**Screening of crystals of two elements: density of states near the Fermi level, density and volume per atom**

Calculations with AM05 in VASP 6.6.1 provided the density of states near the Fermi level, density and volume per atom of 15 crystals of two elements, which are presented in the following table. The mean atomic mass requires no calculation of the kind reported here, since it is fixed by the chemical formula.

```
crystal    structure  DOS within 0.2 eV of the Fermi level (states/eV per atom)  mean atomic mass (u)  density (g/cm³)  volume per atom (Å³)
W5Mo3            R32                                                       0.47                 150.9           15.894                 15.76
Al3Ru2         P-3m1                                                       0.37                  56.6            6.183                 15.21
Ta3B2         P4/mbm                                                       0.26                 112.9           15.178                 12.35
ScTe       NiAs type                                                       0.77                  86.3            5.816                 24.63
VSi2            Fddd                                                       0.49                  35.7            4.791                 12.37
SiC               Pm                                                       0.21                  20.0            3.283                 10.14
WN                Cm                                                       0.13                  98.9           15.392                 10.67
V2Ga          I4/mmm                                                       0.91                  57.2            7.069                 13.44
NbN      zinc blende                                                       0.69                  53.5            6.646                 13.36
Mo3B2         P4/mbm                                                       0.48                  61.9            9.238                 11.13
CoGe       CsCl type                                                       0.88                  65.8            9.165                 11.92
V2Al          I4/mmm                                                       0.90                  43.0            5.165                 13.81
CuAg2         I4/mcm                                                       0.31                  93.1           10.083                 15.33
Ag3Sb          P-6m2                                                       0.34                 111.3            9.631                 19.20
Ta3W5           Pmmm                                                       0.50                 182.8           18.706                 16.22
```

On the whole, a higher mean atomic mass is accompanied by a higher density. One departure from the trend concerns ScTe and V2Ga. With 86.3 u against 57.2 u, ScTe has the higher mean atomic mass, but its density (5.816 g/cm³) is lower than that of V2Ga (7.069 g/cm³). Of the two, ScTe is less dense even though its atoms are heavier. The reason is the volume per atom, 24.63 Å³ for ScTe and 13.44 Å³ for V2Ga. Taking separately the 3 crystals that contain tungsten, one finds a mean density of 16.664 g/cm³ for them and of 7.687 g/cm³ for the rest. With a density of 18.706 g/cm³, Ta3W5 stands at the top of the set. SiC stands at the bottom, with 3.283 g/cm³.